### Maximum instantaneous d-shell moment, Sommerfeld coefficient and maximum lasting d-shell moment across a set of crystals of two elements

Calculated values of maximum instantaneous d-shell moment, Sommerfeld coefficient and maximum lasting d-shell moment for 11 crystals of two elements are collected in the table. The calculations used PBEsol+DMFT in w2dynamics. All structures come from an earlier relaxation with PBEsol, a different method. DMFT describes the paramagnet at 600 K.

| crystal | max. instantaneous moment of a d shell (μB) | Sommerfeld coefficient γ (mJ/(K²·mol of atoms)) | max. lasting moment of a d shell (μB) |
|---|---|---|---|
| Nb2C (CdI2 type) | 1.7 | 1.0 | 0.1 |
| Cr3Pt (Pm-3n) | 2.1 | 5.7 | 0.6 |
| Co3P4 (Immm) | 1.4 | 1.9 | 0.2 |
| FeCo5 (P-62m) | 2.2 | 11.1 | 1.4 |
| MoP (NiAs type) | 1.7 | 1.2 | 0.1 |
| MoC (NiAs type) | 1.7 | 1.1 | 0.1 |
| PdSe2 (Pa-3) | 0.9 | 1.7 | 0.1 |
| Hf8Cr (I4/mmm) | 2.1 | 4.4 | 0.8 |
| MnGa4 (Im-3m) | 2.0 | 3.5 | 0.6 |
| NbS (WC type) | 1.7 | 1.7 | 0.1 |
| VSi2 (Fddd) | 1.8 | 1.5 | 0.2 |

With 2.2 μB, FeCo5 has the largest maximum instantaneous d-shell moment in the table, while PdSe2 has the smallest, 0.9 μB. The maximum instantaneous d-shell moment and the maximum lasting d-shell moment tend to rise together: a crystal whose maximum instantaneous d-shell moment is larger usually has a larger maximum lasting d-shell moment. Nb2C runs against this: its maximum instantaneous d-shell moment is larger than that of Co3P4 (1.7 μB against 1.4 μB), yet its maximum lasting d-shell moment, 0.1 μB, is smaller than the 0.2 μB of Co3P4.